# Computed density and volume per atom for crystals of the CsCl type

For 7 crystals of the CsCl type, the density and volume per atom were calculated with PBE+D4 using VASP, and the results are collected below. Mean atomic masses follow directly from the formulas and are not calculation results.

```json
[
  {"crystal": "GaF", "density (g/cm³)": 4.86, "mean atomic mass (u)": 44, "volume per atom (Å³)": 15.2},
  {"crystal": "AlFe", "density (g/cm³)": 5.97, "mean atomic mass (u)": 41, "volume per atom (Å³)": 11.5},
  {"crystal": "TlCl", "density (g/cm³)": 6.46, "mean atomic mass (u)": 120, "volume per atom (Å³)": 30.8},
  {"crystal": "TlBr", "density (g/cm³)": 6.70, "mean atomic mass (u)": 142, "volume per atom (Å³)": 35.2},
  {"crystal": "AlRu", "density (g/cm³)": 8.05, "mean atomic mass (u)": 64, "volume per atom (Å³)": 13.2},
  {"crystal": "AgO", "density (g/cm³)": 8.82, "mean atomic mass (u)": 62, "volume per atom (Å³)": 11.7},
  {"crystal": "ZnAu", "density (g/cm³)": 13.98, "mean atomic mass (u)": 131, "volume per atom (Å³)": 15.6}
]
```

The volume per atom is largest for TlBr, at 35.2 Å³, and smallest for AlFe, at 11.5 Å³. Across the table, a larger volume per atom and a higher mean atomic mass generally occur together. The trend does not hold for GaF and AlRu, among others: GaF has the larger volume per atom of the two (15.2 Å³ against 13.2 Å³) but a lower mean atomic mass (44 u against 64 u).